## Crystals that contain fluorine: volume per atom, band gap and density

For 10 crystals that contain fluorine we calculated the volume per atom, band gap and density with PBE, using the unnamed plane-wave code, and the results are collected in the following table. We list the mean atomic mass for reference. It is worked out from the formula, not from the calculations.

```
crystal           mean atomic mass (u)  volume per atom (Å³)  band gap (eV)  density (g/cm³)
Na4HF3 (Pm-3m)                    18.7                 13.21           5.16              2.4
NaF (Pm-3n)                       21.0                 20.93           5.15              1.7
NaF (P3_212)                      21.0                 15.49           4.86              2.2
Ca2BF (P-3m1)                     27.5                 18.95           0.00              2.4
GaF (Imm2)                        44.4                 23.06           2.51              3.2
BaMgAsF (P4/nmm)                  63.9                 23.63           1.57              4.5
WF2 (rutile)                      73.9                 14.27           0.00              8.6
W2F3 (P6/mmm)                     84.9                 14.41           0.00              9.8
Sn2F (P6/mmm)                     85.5                 22.75           0.00              6.2
EuAgSeF (P4/nmm)                  89.4                 20.50           0.69              7.2
```

If we split the table, the 3 crystals that contain sodium come to a mean band gap of 5.06 eV, compared with 0.68 eV for the others. Crystals with a higher mean atomic mass mostly have a smaller band gap. EuAgSeF and Ca2BF go against this. Although EuAgSeF has the higher mean atomic mass of the two, 89.4 u against 27.5 u, its band gap is larger, 0.69 eV against 0.00 eV.